Calculated with PBE in VASP 6.6.1, the formation energy and volume per atom of 7 crystals of space group Cmcm are collected in the table below.

```
crystal     formation energy (eV/atom)  volume per atom (Å³)
Zn5FePt6B3                      -0.220                 13.50
Fe2Ni                            0.005                 11.47
CeNO4                           -1.616                 17.02
DyY2MnC7                         0.025                 11.97
SmCd4Ni                         -0.211                 22.09
Cs2AgBi                         -0.340                 46.14
CaIn4Ni                         -0.301                 23.09
```

The highest formation energy in the table belongs to DyY2MnC7, at 0.025 eV/atom, and the lowest to CeNO4, at -1.616 eV/atom. Where the formation energy is higher, the volume per atom is usually smaller. The tendency fails for CaIn4Ni and CeNO4. Although CaIn4Ni has the higher formation energy, -0.301 eV/atom against -1.616 eV/atom, its volume per atom of 23.09 Å³ is larger than the 17.02 Å³ of CeNO4.